Table: maximum instantaneous d-shell moment and Sommerfeld coefficient of crystals of space group Amm2

For 15 crystals of space group Amm2, we calculated the maximum instantaneous d-shell moment and Sommerfeld coefficient with PBEsol+DMFT, using w2dynamics. The results are collected in the following table. The atomic positions and cell shapes were relaxed with r2SCAN first. The calculations assume a paramagnet at 600 K.

```
crystal	max. instantaneous moment of a d shell (μB)	Sommerfeld coefficient γ (mJ/(K²·mol of atoms))
V2Co4Si3Ge	2.348	4.45
CrCo5	2.150	7.75
TaVB2	1.752	0.76
TiNbAl4	1.723	1.10
Mo2SiGe3	1.700	0.25
Ta2WMoN4	1.692	0.92
WMoSi2Ge2	1.685	0.23
Ta2VN3	1.672	0.16
TiTaAl4	1.639	1.03
TiTaSi4	1.637	1.13
NbW2CN2	1.631	0.96
SrCa5V4O14	1.602	1.20
Hf2TiTaN2	1.500	0.93
ZrHf2TiN2	1.493	1.23
Ni2BC	1.050	1.45
```

The maximum instantaneous d-shell moment does not follow the Sommerfeld coefficient in any clear way in this set. The mean maximum instantaneous d-shell moment is 1.911 μB for the 3 crystals that contain germanium and 1.628 μB for all others.